Calculated minimum direct gap, minimum optical phonon frequency and volume per atom for crystals that contain sulfur

This table lists the minimum direct gap, minimum optical phonon frequency and volume per atom of 14 crystals that contain sulfur. All values were calculated with PBEsol in VASP 6.6.1.

| crystal | structure | minimum direct gap (eV) | min. optical phonon at Γ (cm⁻¹) | volume per atom (Å³) |
|---|---|---|---|---|
| Mg2TeS | R3m | 1.4 | 57.8 | 27.53 |
| Mg3Se2S | P3m1 | 2.6 | 45.6 | 24.89 |
| RbNaS | P4/nmm | 2.4 | 65.3 | 27.24 |
| Zn3Be2Se2S3 | R3m | 2.0 | 48.0 | 18.38 |
| KPH2SO3 | Cm | 4.7 | 82.9 | 14.14 |
| ZnBeS2 | Pmc2_1 | 3.2 | 76.3 | 16.58 |
| MgTiBi2S6 | R3 | 0.9 | 58.1 | 22.13 |
| ZrHfSO3 | Pmm2 | 1.5 | 67.4 | 14.80 |
| Li2S | antifluorite | 4.2 | 337.9 | 15.07 |
| BeS3 | P-42_1m | 2.0 | 99.0 | 19.35 |
| SnS | Pnma | 0.8 | 39.1 | 23.41 |
| Zn4SeS3 | Pmm2 | 1.7 | 61.9 | 19.99 |
| YCuS2 | P-4m2 | 1.6 | 46.8 | 22.42 |
| Li2S3 | Cmc2_1 | 1.8 | 62.8 | 18.06 |

- Crystals with a higher minimum optical phonon frequency tend to have a smaller volume per atom.
- The tendency does not always hold. For RbNaS the minimum optical phonon frequency is 65.3 cm⁻¹, for Zn3Be2Se2S3 it is 48.0 cm⁻¹. The volume per atom of RbNaS is 27.24 Å³, which is larger than the 18.38 Å³ of Zn3Be2Se2S3.
- Of all crystals here, Li2S has the highest minimum optical phonon frequency: 337.9 cm⁻¹. SnS has the lowest minimum optical phonon frequency: 39.1 cm⁻¹.